The table lists the effective hole mass and mean nearest-neighbour distance of 16 crystals that contain oxygen, calculated with AM05 in VASP.

| crystal | hole mass (mₑ) | mean nearest-neighbour distance (Å) |
|---|---|---|
| HfPbSO2 (P4/mmm) | 0.276 | 2.31 |
| Ba2ZrTiO6 (P4/mmm) | 1.298 | 2.18 |
| Ba2TiSnO6 (P4/mmm) | 1.117 | 2.17 |
| Ta2Pb2O7 (Fd-3m) | 1.953 | 2.09 |
| LuNbO4 (P-4m2) | 1.464 | 2.06 |
| ZrHfSn2O6 (R3m) | 0.897 | 2.06 |
| NbGaPb2O6 (Amm2) | 0.562 | 2.03 |
| LaScAl2O6 (P4/mmm) | 0.763 | 2.00 |
| BaZrAl2O6 (P4/mmm) | 1.890 | 2.00 |
| Mg2Zn3CdO6 (P31m) | 0.663 | 1.99 |
| ZrHfSn2O8 (Pmm2) | 4.738 | 1.98 |
| ZnO (wurtzite) | 0.442 | 1.98 |
| LuYAl2O6 (Imm2) | 1.032 | 1.95 |
| TiO2 (P4_2/mnm) | 3.567 | 1.95 |
| Be4Se3O (P-43m) | 0.463 | 1.94 |
| Na2GeO3 (Cmc2_1) | 3.472 | 1.93 |

The effective hole mass ranges from 0.276 mₑ for HfPbSO2 to 4.738 mₑ for ZrHfSn2O8. The table shows no clear relation between mean nearest-neighbour distance and effective hole mass.